### Table of minimum direct gap and volume per atom for crystals that contain sulfur

For 9 crystals that contain sulfur, this entry gives minimum direct gap and volume per atom as obtained from r2SCAN+rVV10 calculations in VASP. Being fixed by the formula, the mean atomic mass is listed for reference and was not calculated.

| crystal | structure | minimum direct gap (eV) | volume per atom (Å³) | mean atomic mass (u) |
|---|---|---|---|---|
| ZnPb3Se2S2 | Cm | 1.663 | 30.7 | 113.63 |
| In2SeS | Cm | 1.019 | 28.0 | 85.17 |
| Mo4Se7S | Cm | 1.349 | 20.4 | 80.72 |
| GaIn3Se2S2 | P3m1 | 1.053 | 26.7 | 79.53 |
| HfSnS4 | P-3m1 | 2.029 | 22.6 | 70.91 |
| Sn3SeS5 | P3m1 | 1.626 | 23.5 | 66.16 |
| SnS2 | P6_3mc | 1.847 | 23.0 | 60.94 |
| TiSn3SeS7 | P3m1 | 0.412 | 22.7 | 58.95 |
| H2C4SN | P2_1/c | 3.044 | 11.2 | 12.02 |

Of the crystals listed, ZnPb3Se2S2 has the largest volume per atom, 30.7 Å³, and H2C4SN the smallest, 11.2 Å³. The volume per atom and the mean atomic mass mostly rise together in this table. Sn3SeS5 runs against this tendency: its volume per atom of 23.5 Å³ is larger than that of Mo4Se7S (20.4 Å³), yet its mean atomic mass, 66.16 u, is lower than the 80.72 u of Mo4Se7S. Also at odds with the tendency is SnS2 relative to HfSnS4. Its volume per atom (23.0 Å³) is larger than that of HfSnS4 (22.6 Å³), and still its mean atomic mass (60.94 u) is lower than the value for HfSnS4 (70.91 u).